Crystals that contain sulfur: calculated effective electron mass and formation energy

I ran PBE calculations in ABINIT 10.8.3 for 8 crystals that contain sulfur, and the table gives the effective electron mass and formation energy that came out of them. The mean atomic mass is not a result of the calculations. It follows from the formula.

```
crystal     structure  mean atomic mass (u)  electron mass (mₑ)  formation energy (eV/atom)
NaCrP2S7           C2                  32.9                 0.7                      −0.511
Zn3Te2S         I-4m2                  80.6                 0.1                      −0.531
GaCuS2          I-42d                  49.3                 0.1                      −0.585
LiHS           Pmc2_1                  13.3                 0.5                      −0.782
MgZn5Cd2S8       P3m1                  52.0                 0.2                      −0.830
LiGaS2            R3m                  35.2                 0.4                      −0.861
MgPbSeS           R3m                  85.6                 0.3                      −0.894
Li8Ge2SO7          Pm                  19.2                 0.6                      −1.822
```

Crystals with a larger effective electron mass mostly have a lower mean atomic mass. The tendency does not hold for MgPbSeS and GaCuS2. The effective electron mass of MgPbSeS is 0.3 mₑ and that of GaCuS2 is 0.1 mₑ, but the mean atomic mass of MgPbSeS, 85.6 u, is higher than the 49.3 u of GaCuS2. The 3 crystals that contain lithium have a mean effective electron mass of 0.5 mₑ, the others one of 0.3 mₑ.